Minimum direct gap, mean nearest-neighbour distance and density of crystals that contain silicon

For each of 17 crystals that contain silicon, the table gives the minimum direct gap, mean nearest-neighbour distance and density as calculated with PBEsol in Quantum ESPRESSO 7.5.

| crystal | structure | minimum direct gap (eV) | mean nearest-neighbour distance (Å) | density (g/cm³) |
|---|---|---|---|---|
| Ti2Pt2SiGe | P-4m2 | 0.9 | 2.536 | 9.6 |
| ZrHfSi2O8 | I-4 | 4.5 | 1.738 | 6.5 |
| ZnAu2SiS4 | I-42m | 0.3 | 2.258 | 6.4 |
| ZnSiN2 | R-3m | 2.8 | 1.984 | 5.9 |
| RuSi | zinc blende | 0.5 | 2.276 | 5.9 |
| Si2GeSnO8 | Immm | 2.5 | 1.826 | 5.6 |
| CrSi2 | P6_222 | 0.5 | 2.453 | 5.2 |
| ZrSi2GeO8 | C2/m | 3.0 | 1.828 | 5.1 |
| ZrSiO4 | P-4m2 | 2.3 | 1.882 | 5.1 |
| La2Si2O7 | P2_1/m | 4.9 | 1.762 | 4.6 |
| SiSe2 | P4_12_12 | 2.0 | 2.275 | 4.1 |
| Mg2SiSnAs4 | I-4 | 1.0 | 2.454 | 4.0 |
| SiGe | I2_12_12_1 | 0.6 | 2.379 | 3.9 |
| Cs2SiP2 | Ibam | 1.6 | 2.745 | 3.7 |
| Sr2Si | Pnma | 0.3 | 3.163 | 3.5 |
| SiC3 | P-4m2 | 1.6 | 1.685 | 3.4 |
| SiO2 | Pccn | 5.6 | 1.616 | 2.4 |

On the whole, the minimum direct gap falls as the mean nearest-neighbour distance rises. Compare Cs2SiP2 with ZnAu2SiS4: the mean nearest-neighbour distance is 2.745 Å against 2.258 Å, so larger for Cs2SiP2, while the minimum direct gap of Cs2SiP2 is larger, 1.6 eV against 0.3 eV. Values of mean nearest-neighbour distance range from 1.616 Å for SiO2 to 3.163 Å for Sr2Si.